# Table: ionisation energy, band gap and electron affinity of films with (110) faces

Below are ionisation energy, band gap and electron affinity of 11 films with (110) faces. All values come from PBE calculations run in GPAW. Before these runs, all structures were relaxed using r2SCAN.

\begin{tabular}{lrrrrr}
\hline
crystal & crystal structure & film & ionisation energy (eV) & band gap (eV) & electron affinity (eV) \\
\hline
CdO(110) & zinc blende & 7.2 Å & 5.7 & 0.632 & 5.03 \\
AlN(110) & zinc blende & 6.2 Å & 5.7 & 2.554 & 3.13 \\
ScN(110) & zinc blende & 8.6 Å & 3.5 & 1.390 & 2.15 \\
CdSiBi2(110) & I-42d & 11.5 Å & 4.1 & 0.190 & 3.94 \\
NaNO2(110) & Imm2 & 12.1 Å & 5.7 & 2.457 & 3.20 \\
AlSb(110) & zinc blende & 8.7 Å & 4.7 & 0.840 & 3.88 \\
ZnSiP2(110) & I-42d & 7.6 Å & 5.5 & 0.963 & 4.57 \\
Ag4WO4(110) & I4/mmm & 9.9 Å & 4.8 & 0.985 & 3.79 \\
GaN(110) & zinc blende & 11.1 Å & 5.7 & 1.638 & 4.08 \\
SnSeS(110) & Imma & 10.6 Å & 5.8 & 0.621 & 5.18 \\
K2SiF6(110) & Fm-3m & 8.6 Å & 8.2 & 6.754 & 1.47 \\
\hline
\end{tabular}

In most cases a larger electron affinity comes with a smaller band gap. The comparison between CdO(110) and CdSiBi2(110) breaks the pattern. The electron affinity is 5.03 eV for CdO(110) and 3.94 eV for CdSiBi2(110), but the band gap of CdO(110), 0.632 eV, is larger than the 0.190 eV found for CdSiBi2(110). The band gap ranges from 0.190 eV for CdSiBi2(110) to 6.754 eV for K2SiF6(110).